## Calculated shear modulus, elastic constant C44 and maximum zone-centre phonon frequency without LO shift for crystals that contain indium

For 11 crystals that contain indium, the shear modulus, elastic constant C44 and maximum zone-centre phonon frequency without LO shift were calculated with AM05 using SIESTA, and the results are collected in the table below.

| crystal | structure | shear modulus (GPa) | C44 (GPa) | max. phonon at Γ, no LO shift (cm⁻¹) |
|---|---|---|---|---|
| InCd2AgSe4 | I-42m | 15 | 21 | 205.39 |
| In2Ni | antifluorite | 38 | 34 | 176.91 |
| InN | zinc blende | 49 | 76 | 441.04 |
| GaIn2Sb3 | P3m1 | 24 | 21 | 207.60 |
| InP | wurtzite | 32 | 27 | 325.26 |
| AlGaIn2Sb4 | P-42m | 24 | 30 | 300.69 |
| In4Sb3P | P-43m | 23 | 29 | 271.88 |
| Rb2ScInSe4 | I-42m | 11 | 9 | 268.87 |
| InAs | zinc blende | 26 | 35 | 211.55 |
| NaIn2 | P6/mmm | 10 | 8 | 149.02 |
| AlInO3 | R3m | 86 | 103 | 648.52 |

The shear modulus and the elastic constant C44 broadly move together. A crystal with a higher shear modulus will usually have a higher elastic constant C44, though not always. Compare InP with AlGaIn2Sb4: InP has the higher shear modulus (32 GPa against 24 GPa) but the lower elastic constant C44 (27 GPa against 30 GPa). At the top of the range for shear modulus is AlInO3, with 86 GPa. At the bottom is NaIn2, with 10 GPa.

Calculations of this kind do not tell us whether all of these crystals can actually be made, and some of them exist only on paper.